Table of ionisation energy, surface energy, mean nearest-neighbour distance and minimum direct gap: films with (11-20) faces

For 11 films with (11-20) faces, the table shows ionisation energy, surface energy, mean nearest-neighbour distance and minimum direct gap. These are results of PBEsol calculations run in the unnamed code.

| crystal | crystal structure | film | ionisation energy (eV) | surface energy (J/m²) | mean nearest-neighbour distance (Å) | minimum direct gap (eV) |
|---|---|---|---|---|---|---|
| MgZn4SeS4(11-20) | R3m | 7.7 Å | 5.98 | 0.49 | 2.2941 | 2.4 |
| LaLuY2O6(11-20) | P3m1 | 5.5 Å | 4.07 | 1.36 | 2.1669 | 2.7 |
| ZnInAsSe(11-20) | R3m | 8.3 Å | 5.29 | 0.43 | 2.4682 | 1.3 |
| KHgAs(11-20) | P6_3/mmc | 4.5 Å | 2.78 | 0.39 | 2.7295 | 1.1 |
| CuAgI2(11-20) | P3m1 | 8.6 Å | 5.02 | 0.09 | 2.5784 | 1.6 |
| AlGa4P2N3(11-20) | R3m | 6.8 Å | 5.31 | 0.66 | 2.0040 | 1.3 |
| AlGa4As5(11-20) | R3m | 4.0 Å | 5.31 | 0.58 | 2.3944 | 1.8 |
| NaLiCl2(11-20) | R-3m | 11.3 Å | 6.45 | 0.32 | 2.4947 | 4.8 |
| LaAlO3(11-20) | R-3c | 8.0 Å | 6.22 | 1.40 | 1.9589 | 3.8 |
| Si4GeC(11-20) | P3m1 | 3.6 Å | 4.98 | 0.70 | 2.0476 | 0.8 |
| AlBiO3(11-20) | R-3 | 5.0 Å | 5.92 | 0.79 | 1.9006 | 2.8 |

On the whole, the ionisation energy is higher where the minimum direct gap is larger. Not every pair follows the tendency. LaLuY2O6(11-20) has a larger minimum direct gap than AlGa4P2N3(11-20) (2.7 eV and 1.3 eV), but its ionisation energy is lower (4.07 eV and 5.31 eV). Of the crystals listed, NaLiCl2(11-20) has the largest minimum direct gap (4.8 eV). The smallest belongs to Si4GeC(11-20) (0.8 eV). Taking the 3 crystals that contain oxygen, the minimum direct gap averages 3.1 eV, against 1.9 eV for the remainder.